We consider 9 crystals of space group P-3m1. Their band gap on the k-point mesh, volume per atom and maximum atomic spin moment were calculated with VASP at the PBE+U level and are listed below. A gap below 0.1 eV counts as zero. The column with the mean atomic mass requires no calculation, since it is determined by the formula alone.

```
crystal	gap on the k-point mesh (eV)	volume per atom (Å³)	max. spin moment of an atom (μB)	mean atomic mass (u)
Eu3Ta2MnO9	1.62	13.7	6.7	68
Sr3Nb2NiO9	2.75	13.3	1.8	43
Li2CoO2F	2.45	8.2	0.0	21
Ba3V2CdO9	1.67	13.8	0.0	51
Ba3Sr2Cr5O14	0.00	14.4	2.9	45
MnCr2Ag6F18	0.00	14.9	3.0	43
TiCr2Ag6F18	0.00	15.0	2.9	42
FeHg2F6	0.00	16.6	4.4	63
K2Ni2Bi2O7	2.00	19.3	2.0	56
```

The 3 crystals that contain chromium have a mean band gap on the k-point mesh of 0.00 eV, while the others have one of 1.75 eV. As the band gap on the k-point mesh increases, the maximum atomic spin moment mostly decreases. Not every pair follows this pattern. For Eu3Ta2MnO9 the band gap on the k-point mesh is 1.62 eV and for Ba3Sr2Cr5O14 it is 0.00 eV, so Eu3Ta2MnO9 has the larger band gap on the k-point mesh, yet the maximum atomic spin moment of Eu3Ta2MnO9, 6.7 μB, is larger than the 2.9 μB of Ba3Sr2Cr5O14.